MACE was used with MACE-MPA-0 to calculate elastic constant C11, formation energy and elastic constant C33. The calculations cover 8 crystals of space group P-4m2. The table below gives the results. The column for mean atomic mass does not come from the calculations. It is derived from the formula of each crystal.

| crystal | mean atomic mass (u) | C11 (GPa) | formation energy (eV/atom) | C33 (GPa) |
|---|---|---|---|---|
| Cr3Fe3Ni2N2 | 46.89 | 407.68 | −0.14 | 417.87 |
| GeSn2C | 80.52 | 113.68 | 0.50 | 112.08 |
| Fe3Co2Cu7 | 60.85 | 189.58 | 0.15 | 183.11 |
| Mn2NCl | 39.83 | 120.58 | −0.29 | 177.25 |
| Mg2CdP2 | 44.59 | 112.49 | −0.36 | 121.64 |
| TiNbSe4 | 76.11 | 93.08 | −0.58 | 74.93 |
| MgHgO2 | 64.22 | 144.95 | −1.52 | 123.14 |
| ScZnInC2 | 49.84 | 135.31 | 0.46 | 186.58 |

Of all crystals in the table, Cr3Fe3Ni2N2 has the highest elastic constant C33, with 417.87 GPa. TiNbSe4 has the lowest, with 74.93 GPa. The elastic constant C33 and the elastic constant C11 mostly rise together. Where the elastic constant C33 is higher, the elastic constant C11 is usually higher too. Compare Mn2NCl with MgHgO2. The elastic constant C33 is 177.25 GPa for Mn2NCl and 123.14 GPa for MgHgO2, so it is higher for Mn2NCl. The elastic constant C11 is 120.58 GPa for Mn2NCl and 144.95 GPa for MgHgO2, which is lower for Mn2NCl.